### Computed gap between filled and empty levels and defect formation energy of magnesium interstitials

The table below collects the gap between filled and empty levels and defect formation energy of 8 magnesium interstitials, all of which were calculated at the PBEsol level with GPAW 26.7.0.

\begin{tabular}{lrrrr}
\hline
crystal & crystal structure & defect & gap between filled and empty levels (eV) & defect formation energy (eV) \\
\hline
MgAlGaSe4 & I-4 & Mg interstitial, cell of 36 atoms & 0.0 & 1.164 \\
MgAl2Se2S2 & I4\_1md & Mg interstitial, cell of 29 atoms & 0.0 & 1.463 \\
Mg2SiSnN4 & I-4 & Mg interstitial, cell of 33 atoms & 0.0 & 5.070 \\
MgO & wurtzite & Mg interstitial, cell of 37 atoms & 0.0 & 4.658 \\
Mg2Zn2SeS3 & P3m1 & Mg interstitial, cell of 33 atoms & 0.6 & 1.087 \\
MgCd2SeS2 & Cm & Mg interstitial, −2.4\% biaxial strain in the (11-20) plane, cell of 25 atoms & 0.7 & 1.476 \\
Mg2ZnHg2Te5 & Cm & Mg interstitial, cell of 31 atoms & 0.8 & -0.288 \\
MgZn2CdO4 & Pm & Mg interstitial, cell of 33 atoms & 1.1 & -1.250 \\
\hline
\end{tabular}

Averaged over the 3 crystals that contain zinc, the gap between filled and empty levels is 0.8 eV, while the other crystals average 0.1 eV. The data suggest that the defect formation energy is generally lower in crystals whose gap between filled and empty levels is larger. One pair that goes against it is the Mg interstitial in MgCd2SeS2 and the Mg interstitial in MgAlGaSe4. Although the Mg interstitial in MgCd2SeS2 has the larger gap between filled and empty levels, 0.7 eV compared with 0.0 eV, its defect formation energy of 1.476 eV is higher than the 1.164 eV of the Mg interstitial in MgAlGaSe4. The defect energies are for neutral defects, with atoms exchanged with the pure elements.